**The surface energy, density of states near the Fermi level and work function of films with (001) faces**

Using PBE in GPAW, I worked out the surface energy, density of states near the Fermi level and work function for 8 films with (001) faces, and these calculated values make up the table below.

| crystal | crystal structure | film | surface energy (J/m²) | DOS within 0.2 eV of the Fermi level (states/eV per atom) | work function (eV) |
|---|---|---|---|---|---|
| VNi2(001) | Immm | 11.4 Å | 2.7 | 1.26 | 4.861 |
| TaNbW2(001) | C2/c | 6.9 Å | 2.8 | 1.00 | 4.680 |
| VAs(001) | Pnma | 12.5 Å | 1.7 | 0.85 | 4.647 |
| Te(001) | Pm-3m | 19.2 Å | 0.1 | 0.62 | 4.683 |
| Al(001) | fcc | 8.1 Å | 1.0 | 0.44 | 4.343 |
| TiSi2(001) | Cmcm | 8.9 Å | 1.6 | 0.36 | 4.500 |
| Al2Cu(001) | C2/m | 18.0 Å | 0.7 | 0.35 | 4.128 |
| HfC(001) | rock salt | 14.0 Å | 1.7 | 0.15 | 4.035 |

Broadly speaking, the density of states near the Fermi level and the work function rise together, though there are some exceptions. One exception concerns TaNbW2(001) and Te(001). The density of states near the Fermi level is higher for TaNbW2(001) (1.00 states/eV per atom) than for Te(001) (0.62 states/eV per atom), while the work function of TaNbW2(001), at 4.680 eV, is smaller than that of Te(001), at 4.683 eV. VNi2(001) comes out with the highest density of states near the Fermi level in the table, 1.26 states/eV per atom, whilst HfC(001) has the lowest density of states near the Fermi level, 0.15 states/eV per atom.